### Worked example: distance to the site's neighbours, density of states near the Fermi level and change in volume per atom of point defects in crystals that contain tin

The distance to the site's neighbours, density of states near the Fermi level and change in volume per atom of 7 point defects in crystals that contain tin were calculated with PBEsol. The program was VASP. The results are in the table.

| crystal | crystal structure | defect | mean distance to neighbours (Å) | DOS within 0.4 eV of the Fermi level (states/eV per atom) | change in volume (%) |
|---|---|---|---|---|---|
| Si2GeSnC2 | I-4m2 | Bi-doped, cell of 30 atoms | 2.276 | 0.178 | 1.45 |
| Si4GeSn3 | R3m | 25% Al | 2.678 | 0.201 | 1.80 |
| GeSn | R-3m | 25% P | 2.542 | 0.214 | -0.96 |
| NaSn5 | P-42_1m | Sb-doped, cell of 24 atoms | 3.346 | 0.260 | -0.15 |
| CuAg5Sn2 | Pm | 20% Au, +0.8% biaxial strain in the (001) plane | 2.920 | 0.275 | -0.11 |
| In2Ag3Sn | P4/mmm | Pb-doped, cell of 24 atoms | 3.119 | 0.352 | 1.63 |
| Zr6AlSn | Pm-3 | Zn-doped, cell of 32 atoms | 3.076 | 1.162 | -0.28 |

The density of states near the Fermi level ranges from 0.178 states/eV per atom for Bi-doped Si2GeSnC2 to 1.162 states/eV per atom for Zn-doped Zr6AlSn. The distance to the site's neighbours and the density of states near the Fermi level mostly rise together. A crystal with a larger distance to the site's neighbours usually has a higher density of states near the Fermi level. Sb-doped NaSn5 has a larger distance to the site's neighbours than Zn-doped Zr6AlSn (3.346 Å against 3.076 Å). Yet its density of states near the Fermi level is lower: 0.260 states/eV per atom against 1.162 states/eV per atom.